The table lists degree of spin polarisation near the Fermi level and density of states near the Fermi level for 16 crystals of space group I4/m. All values were calculated with PBEsol in VASP.

```
crystal    degree of spin polarisation (%)  DOS within 0.2 eV of the Fermi level (states/eV per atom)
Sr2NiReO6                             62.7                                                       0.51
Li4TiH4                               16.0                                                       0.32
Ba2CuWO6                              19.4                                                       0.13
V4CrN5                                15.1                                                       0.75
Sr2RuSnO6                             99.6                                                       0.49
TiRuPb2O6                             51.7                                                       0.32
VW4N5                                 55.0                                                       0.54
Sr2CaRuO6                             81.9                                                       0.43
HfRuPb2O6                             84.9                                                       0.30
Nb4VN5                                28.9                                                       0.53
BaFe2Se4                              19.9                                                       0.74
Ta4VN5                                28.3                                                       0.47
ZrRuPb2O6                             83.3                                                       0.30
Sr2RuGeO6                             91.0                                                       0.42
RuSnPb2O6                             87.9                                                       0.45
Zr4CrN5                               21.2                                                       0.42
```

The density of states near the Fermi level does not follow the degree of spin polarisation near the Fermi level in any clear way.